For 9 crystals that contain antimony, the table gives the minimum direct gap and density as calculated with PBE in VASP 6.6.1. PBE usually gives volumes slightly larger than measured, and so densities slightly too low.

| crystal | minimum direct gap (eV) | density (g/cm³) |
|---|---|---|
| BiSbS3 (Pmc2_1) | 1.27 | 5.35 |
| Al4SbP3 (Amm2) | 0.53 | 2.91 |
| Ge2BiSbTeSe4 (Cm) | 0.30 | 5.71 |
| Al8In2Sb5P5 (Cm) | 0.54 | 3.84 |
| Al2Ga2Sb3As (R3m) | 0.16 | 4.62 |
| KSbSe2 (P2/c) | 1.25 | 3.82 |
| K2Sn2SbP (P3m1) | 0.23 | 3.80 |
| InAlSb2 (R3m) | 0.18 | 4.82 |
| InAlSb2 (P-4m2) | 0.27 | 4.83 |

No clear relation between density and minimum direct gap appears in these data. Ge2BiSbTeSe4 has the highest density in the table (5.71 g/cm³), and Al4SbP3 has the lowest density (2.91 g/cm³). The density of Al8In2Sb5P5 (3.84 g/cm³) is close to that of KSbSe2 (3.82 g/cm³), whereas their minimum direct gap differs clearly, at 0.54 eV and 1.25 eV.